Below you will find 9 crystals that contain strontium, together with their effective electron mass, effective hole mass, mean nearest-neighbour distance and density. These numbers were calculated using VASP 6.6.1 and PBEsol. A calculation like this says nothing about whether all of these crystals can be made. Some exist only on paper.

| crystal | structure | electron mass (mₑ) | hole mass (mₑ) | mean nearest-neighbour distance (Å) | density (g/cm³) |
|---|---|---|---|---|---|
| SrHfO3 | I4/mcm | 0.6 | 2.25 | 2.1704 | 7.76 |
| SrTiSnPbO6 | P4/mmm | 0.6 | 1.21 | 2.1390 | 7.27 |
| SrTi2PbO6 | Amm2 | 0.7 | 0.62 | 2.0213 | 6.69 |
| Sr2HfTiO6 | P4/m | 0.6 | 1.20 | 2.1080 | 6.51 |
| SrCdSn2O6 | R3 | 0.2 | 2.17 | 2.1203 | 6.40 |
| BaSr3Sb2O | I4mm | 0.2 | 0.22 | 2.8896 | 5.04 |
| Cs2SrV4O12 | P4/mmm | 2.2 | 2.70 | 1.8919 | 3.57 |
| NaSrLiGeS4 | I-4 | 0.5 | 1.28 | 2.4160 | 3.05 |
| BaSrC4S4N4 | C2 | 1.9 | 1.93 | 1.5296 | 2.74 |

The mean nearest-neighbour distance and the effective electron mass tend to move in opposite directions in this table, although not without exception. Not every pair follows this. The effective electron mass of SrHfO3 (0.6 mₑ) is larger than that of SrCdSn2O6 (0.2 mₑ), even though SrHfO3 has a larger mean nearest-neighbour distance, 2.1704 Å against 2.1203 Å. The largest mean nearest-neighbour distance in this table is that of BaSr3Sb2O, 2.8896 Å, while the smallest is that of BaSrC4S4N4, 1.5296 Å.